# Computed Fermi velocity, lattice parameter a and density for crystals of space group P3m1

The table lists the calculated Fermi velocity, lattice parameter a and density of 11 crystals of space group P3m1, obtained with PBE+D3(BJ) in GPAW.

```
crystal  mean Fermi velocity (×10⁵ m/s)  a (Å)  density (g/cm³)
TaNF                                2.2   3.16              8.8
NbBiCl                              4.2   3.23              8.3
GaAuSe2                             2.6   4.06              7.6
HfTeS                               3.9   3.74              7.4
NbAsI                               3.5   3.57              7.1
VTeSe                               3.1   3.42              6.7
NbAsBr                              3.6   3.43              6.5
InAgNF                              3.6   3.68              5.9
VPBr                                1.6   3.36              4.8
NbPCl                               3.2   3.32              4.7
TiSeS                               3.7   3.42              4.6
```

NbBiCl has the highest Fermi velocity in the table (4.2 ×10⁵ m/s), and VPBr has the lowest Fermi velocity (1.6 ×10⁵ m/s). The lattice parameter a and the Fermi velocity show no clear relation in this table.